# Minimum direct gap and effective electron mass of crystals of three elements

This page collects 17 crystals of three elements together with their minimum direct gap and effective electron mass, which we calculated with GLLB-SC using GPAW 26.7.0. The geometries were taken from an earlier relaxation with HSE06. Note on the columns: the mean atomic mass follows from the formula alone and does not depend on the calculations.

| crystal | mean atomic mass (u) | minimum direct gap (eV) | electron mass (mₑ) |
|---|---|---|---|
| GaCuTe2 (I-42d) | 97.1 | 0.9 | 0.066 |
| ZnSnP2 (I-42d) | 61.5 | 1.7 | 0.096 |
| Ge2Bi2Te5 (Cm) | 133.5 | 0.8 | 0.114 |
| MgCdS2 (P3m1) | 50.2 | 3.6 | 0.240 |
| Si3Sn3N8 (C2) | 39.5 | 3.0 | 0.280 |
| Mg2SeS (P-4m2) | 39.9 | 5.4 | 0.293 |
| CaPb2O5 (C2/c) | 66.8 | 1.8 | 0.303 |
| Si3Ge3N8 (R3) | 29.6 | 5.1 | 0.349 |
| Mg3BN3 (P4/mmm) | 18.0 | 2.0 | 0.354 |
| CdTiO3 (I4/mcm) | 41.7 | 3.6 | 0.371 |
| CaSn2O5 (C2/c) | 44.7 | 4.1 | 0.372 |
| KTlO (C2/m) | 86.5 | 3.4 | 0.493 |
| SiGeO4 (I-4) | 27.5 | 8.6 | 0.621 |
| Hf3Si3N8 (C2) | 52.3 | 3.7 | 0.726 |
| Hf2CN4 (P-3m1) | 60.7 | 4.4 | 0.896 |
| Y2C3N6 (C2/m) | 27.1 | 5.1 | 0.937 |
| BaTiO3 (Amm2) | 46.6 | 4.8 | 0.981 |

Crystals with a larger minimum direct gap mostly have a larger effective electron mass as well, although the trend is not strict. Mg2SeS and KTlO break the pattern: Mg2SeS has the larger minimum direct gap of the two (5.4 eV versus 3.4 eV), and still its effective electron mass (0.293 mₑ) is smaller than that of KTlO (0.493 mₑ). The same happens with Si3Ge3N8 and Hf3Si3N8: although the minimum direct gap of Si3Ge3N8 is larger (5.1 eV compared with 3.7 eV), the effective electron mass of Si3Ge3N8 is smaller, at 0.349 mₑ against 0.726 mₑ for Hf3Si3N8. Taken as a group, the 4 crystals that contain silicon have a mean minimum direct gap of 5.1 eV, the others one of 3.2 eV.